## Table of formation energy and density of states near the Fermi level for crystals that contain gold

VASP calculations with PBE gave the formation energy and density of states near the Fermi level of the 16 crystals that contain gold in the table.

```
crystal	structure	formation energy (eV/atom)	DOS within 0.2 eV of the Fermi level (states/eV per atom)
ZnAg2Au	Pmm2	-0.080	0.272
Ni3Ag2AuSn2	Pmm2	-0.020	0.553
Ni3Au2Sb2	Cm	-0.089	0.580
AuPd3Sn4	C2/m	-0.421	0.459
AgAu4	R-3m	-0.024	0.283
Ce4CdCu2Au	Pmmm	-0.220	2.205
Ni5Au2	C2/m	0.088	1.711
Cd2AgAuBi2	R3m	-0.029	0.366
LaAu3	P4/mmm	-0.514	0.444
Au7Pt	Fm-3m	0.006	0.292
AgAuPdSn	R-3m	-0.172	0.333
InAgAuPd	R-3m	-0.217	0.314
NiAuSn2	P-6m2	-0.221	0.420
MgAg2Au	Heusler	-0.234	0.302
NiAuSnSb	P3m1	-0.208	0.457
Mg2ZnAu3	R-3m	-0.381	0.355
```

Here the formation energy gives no clear indication of the density of states near the Fermi level. The highest formation energy belongs to Ni5Au2, at 0.088 eV/atom, and the lowest formation energy to LaAu3, at -0.514 eV/atom. With almost equal formation energies, -0.220 eV/atom for Ce4CdCu2Au and -0.221 eV/atom for NiAuSn2, the two crystals still differ clearly in density of states near the Fermi level: 2.205 states/eV per atom against 0.420 states/eV per atom.

Whether each of these crystals can actually be made is not settled by such calculations, and some are purely hypothetical.